**Progress table: work function and mean nearest-neighbour distance of films that contain strontium**

I have now computed work function and mean nearest-neighbour distance for 13 films that contain strontium with PBEsol, running GPAW, and the results are collected in the following table.

| crystal | crystal structure | film | work function (eV) | mean nearest-neighbour distance (Å) |
|---|---|---|---|---|
| Ba4Sr(100) | I4/m | 16.2 Å | 2.38 | 4.143 |
| Sr2Ca5(110) | – | 14 Å, Sr at the surface | 2.62 | 3.820 |
| Sr2Pb(10-10) | – | 11 Å, Pb at the surface | 3.20 | 3.562 |
| Sr4BiSb(100) | I4mm | 10.0 Å | 2.45 | 3.321 |
| SrIn3(0001) | P6_3/mmc | 7.5 Å | 3.10 | 3.180 |
| SrCaBi4(001) | – | 9 Å, Sr at the surface | 3.20 | 3.134 |
| SrAs(10-10) | P-62m | 14.3 Å | 2.65 | 2.814 |
| SrAl4(100) | I4/mmm | 11.0 Å | 3.73 | 2.784 |
| SrGa4(100) | I4/mmm | 6.6 Å | 3.97 | 2.773 |
| SrGa2CdPd(100) | P4/nmm | 6.6 Å | 3.62 | 2.689 |
| SrSnP(100) | P4/nmm | 8.6 Å | 3.38 | 2.623 |
| SrSi2(110) | I4_1/amd | 14.0 Å | 3.39 | 2.596 |
| SrScSi4(100) | I-4m2 | 4.2 Å | 3.65 | 2.531 |

The work function ranges from 2.38 eV for Ba4Sr(100) to 3.97 eV for SrGa4(100). I see a general tendency for a larger work function to go with a smaller mean nearest-neighbour distance.

The trend fails for SrAl4(100) and SrSnP(100). SrAl4(100) leads in work function, 3.73 eV to 3.38 eV, and yet its mean nearest-neighbour distance of 2.784 Å is larger than the 2.623 Å of SrSnP(100). Another exception comes from SrGa4(100) and SrSi2(110). Although SrGa4(100) has the larger work function of the two (3.97 eV versus 3.39 eV), its mean nearest-neighbour distance (2.773 Å) is larger than that of SrSi2(110) (2.596 Å). Sr2Ca5(110) and SrAs(10-10) have nearly the same work function (2.62 eV and 2.65 eV), yet their mean nearest-neighbour distance differs clearly, at 3.820 Å against 2.814 Å.